**Computed volume per atom, density, Poisson's ratio and band gap in crystals of three elements**

The table below lists the volume per atom, density, Poisson's ratio and band gap of 11 crystals of three elements. I calculated all values with optB88-vdW in CP2K 2026.2.

```
crystal   structure  volume per atom (Å³)  density (g/cm³)  Poisson's ratio  band gap (eV)
CsBiS2         R-3m                31.283            5.388             0.27          1.198
WMoSe4        P-6m2                21.525            7.659             0.24          0.932
WMo3S8         Imm2                18.486            5.451             0.24          0.915
Mo2SeS3        P3m1                18.964            5.357             0.24          0.680
As2Te2Se       R-3m                28.053            5.730             0.24          0.442
Cd4TeSe3      P-43m                31.570            5.353             0.37          0.314
ZrGeN2         R-3m                13.347            5.968             0.24          0.254
CdGeAs2       I-42d                26.777            5.192             0.29          0.000
TiTaC2       P4/mmm                10.713            9.797             0.21          0.000
Ca3Tl2Cd      P-3m1                28.903            6.142             0.26          0.000
InCuTe2       I-42d                31.949            5.634             0.32          0.000
```

No crystal in the table has a Poisson's ratio above that of Cd4TeSe3 (0.37) or below that of TiTaC2 (0.21). Crystals with a higher Poisson's ratio mostly have a larger volume per atom as well. Compare CdGeAs2 with Ca3Tl2Cd: with Poisson's ratio values of 0.29 and 0.26, the Poisson's ratio of CdGeAs2 is higher. Its volume per atom, however, is smaller, at 26.777 Å³ against 28.903 Å³. The 3 crystals that contain tellurium have a mean Poisson's ratio of 0.31. For the others the mean is 0.25.